Table of distance to the site's neighbours and change in volume per atom for point defects in crystals that contain phosphorus

The following table contains calculated values: the distance to the site's neighbours and change in volume per atom of 9 point defects in crystals that contain phosphorus, obtained with PBEsol in Quantum ESPRESSO.

```
crystal      crystal structure                      defect  mean distance to neighbours (Å)  change in volume (%)
In2AsP                     R3m                      25% Si                            2.460                  -5.3
TaNbP2                    Pmm2                     6.25% S                            2.519                  -0.2
GaTlAsP                   Pmm2                      25% Si                            2.381                   0.5
Ta2Nb2P3N                   C2                    16.7% Si                            2.465                   1.0
Ga2In4As3P3               P3m1                    16.7% Se                            2.577                   2.2
Ga6PN5                    P3m1                       20% O                            2.037                   2.9
Al4As3P                  P-43m                    16.7% Sn                            2.580                   3.4
AlP                zinc blende                    12.5% Te                            2.656                   4.0
Al3P2N                    C222  Si-doped, cell of 24 atoms                            2.429                   6.3
```

Sorting the crystals by distance to the site's neighbours gives no recognizable order in the change in volume per atom.